Below are 8 crystals of space group Pna2_1. For each one, the table gives band gap, lattice parameter c and lattice parameter b. The values come from r2SCAN calculations in GPAW.

| crystal | band gap (eV) | c (Å) | b (Å) |
|---|---|---|---|
| VWC | 0.0 | 4.6099 | 5.94 |
| WMoC | 0.0 | 4.7176 | 6.07 |
| TiWC | 0.0 | 4.7499 | 6.03 |
| ZnSiN2 | 4.0 | 5.0251 | 6.25 |
| AlAgO2 | 1.3 | 5.4371 | 6.99 |
| LiAlSe2 | 3.8 | 6.5716 | 8.31 |
| LiGaSe2 | 2.7 | 6.6011 | 8.30 |
| LiInSe2 | 2.2 | 6.8664 | 8.49 |

Consider LiAlSe2 3.8 eV, LiGaSe2 2.7 eV, LiInSe2 2.2 eV. Here the band gap decreases with each step down the group. Lattice parameter b and band gap tend to go together. Where the lattice parameter b is larger, the band gap is usually larger too.

The tendency does not hold for LiInSe2 and ZnSiN2. The lattice parameter b is 8.49 Å for LiInSe2 and 6.25 Å for ZnSiN2. The band gap is 2.2 eV for LiInSe2 and 4.0 eV for ZnSiN2, so smaller for LiInSe2. Group the crystals. 3 of them contain carbon, with a mean band gap of 0.0 eV. The others give a mean of 2.8 eV.